**Results for crystals of space group P4/mmm: net spin moment per atom, density of states near the Fermi level and degree of spin polarisation near the Fermi level**

Calculations with LDA (VWN) in FLEUR yield the net spin moment per atom, density of states near the Fermi level and degree of spin polarisation near the Fermi level of 11 crystals of space group P4/mmm, which the table collects. All structures used here had first been relaxed with PBE.

| crystal | net moment per atom (μB) | DOS within 0.2 eV of the Fermi level (states/eV per atom) | degree of spin polarisation (%) |
|---|---|---|---|
| Ni3Pd | 0.54 | 1.8 | 76.69 |
| Ba2NbRuO6 | 0.07 | 0.4 | 7.88 |
| MnGa | 1.23 | 0.5 | 28.77 |
| Mn4Zn3Au | 1.67 | 0.7 | 33.72 |
| ZrCrN2 | 0.71 | 0.4 | 21.80 |
| Fe3Co | 2.28 | 0.6 | 4.02 |
| Al2CoNi | 0.05 | 0.7 | 4.65 |
| MnIr | 0.51 | 1.1 | 12.77 |
| Sr2MnPtO6 | 0.30 | 0.6 | 28.86 |
| Co2IrRu | 0.42 | 1.4 | 0.69 |
| Mn2ZnCu | 1.63 | 1.0 | 60.59 |

The density of states near the Fermi level does not follow the degree of spin polarisation near the Fermi level in any recognisable way within this table.